Computed ionisation energy and band gap for films that contain aluminium

Each row is one of 9 films that contain aluminium, with its ionisation energy and band gap as calculated with HSE06@PBE in GPAW. Just so it's clear where the structures come from, they had been relaxed with r2SCAN beforehand, not with the method used for these values.

```
crystal	crystal structure	film	ionisation energy (eV)	band gap (eV)
AlGaO3(010)	Cc	11.2 Å	8.461	4.893
AlGa2N3(100)	Imm2	7.9 Å	6.484	3.051
Al2InP3(100)	Imm2	4.0 Å	6.334	2.972
AlN(110)	zinc blende	4.6 Å	6.051	2.856
Al2PN(010)	Cm	15.6 Å	6.013	3.194
AlGaAsP(11-20)	P3m1	5.9 Å	5.915	1.709
AlInAsP(11-20)	P3m1	8.2 Å	5.849	2.377
AlBPN(11-20)	P3m1	9.5 Å	5.486	2.408
AlGaSbAs(11-20)	P3m1	8.4 Å	5.299	1.590
```

Nothing in the table has an ionisation energy above that of AlGaO3(010), 8.461 eV, or below that of AlGaSbAs(11-20), 5.299 eV. There's a trend here: go to a higher ionisation energy and the band gap tends to be larger too. Take Al2InP3(100) and Al2PN(010), though. The ionisation energy of Al2InP3(100) is higher, 6.334 eV to 6.013 eV, but its band gap, at 2.972 eV, is smaller than the 3.194 eV of Al2PN(010). Next, AlGaAsP(11-20) and AlBPN(11-20) give us one more exception. Even though AlGaAsP(11-20) has the higher ionisation energy (5.915 eV, compared with 5.486 eV for AlBPN(11-20)), the band gap of AlGaAsP(11-20) is smaller, at 1.709 eV against 2.408 eV. Similar ionisation energy doesn't mean similar band gap, as Al2PN(010) (6.013 eV) and AlGaAsP(11-20) (5.915 eV) show with a band gap of 3.194 eV and 1.709 eV respectively. Averaging the ionisation energy over the 3 crystals that contain arsenic gives 5.688 eV. Over the others it gives 6.471 eV.